Band gaps across crystals of space group C2/m

Calculated band gaps for 15 crystals of space group C2/m follow. Method: PW91, program: Quantum ESPRESSO. All structures were relaxed with PBEsol before these calculations. Mean atomic mass is not a calculated result. It follows from the formula.

\begin{tabular}{lrr}
\hline
crystal & mean atomic mass (u) & band gap (eV) \\
\hline
RbAuI3 & 132.63 & 0.47 \\
Y5InN6 & 53.62 & 0.90 \\
HfWN2 & 97.59 & 0.00 \\
Ta2Nb5C7 & 65.04 & 0.00 \\
TiTaWC3 & 74.78 & 0.00 \\
ScAlN2 & 24.99 & 1.53 \\
Si3Ge2 & 45.90 & 0.42 \\
Sc5GaN6 & 31.55 & 0.35 \\
Ti2SiGe & 49.11 & 0.00 \\
HfMoN2 & 75.61 & 0.00 \\
YAlN2 & 35.98 & 2.04 \\
Al5InN6 & 27.81 & 3.30 \\
NbAlO4 & 30.65 & 3.72 \\
Zr5TiN6 & 49.00 & 0.00 \\
Sc5InN6 & 35.30 & 0.74 \\
\hline
\end{tabular}

- Mean band gap: 2.65 eV for the 4 crystals that contain aluminium, 0.26 eV for the rest.
- Band gap and mean atomic mass tend to move in opposite directions: where band gap is larger, mean atomic mass is usually lower.
- The tendency does not hold for RbAuI3 and Ti2SiGe. Despite a larger band gap (0.47 eV against 0.00 eV), RbAuI3 has a higher mean atomic mass, 132.63 u against 49.11 u.

Band gaps calculated with PW91 usually fall short of measured band gaps.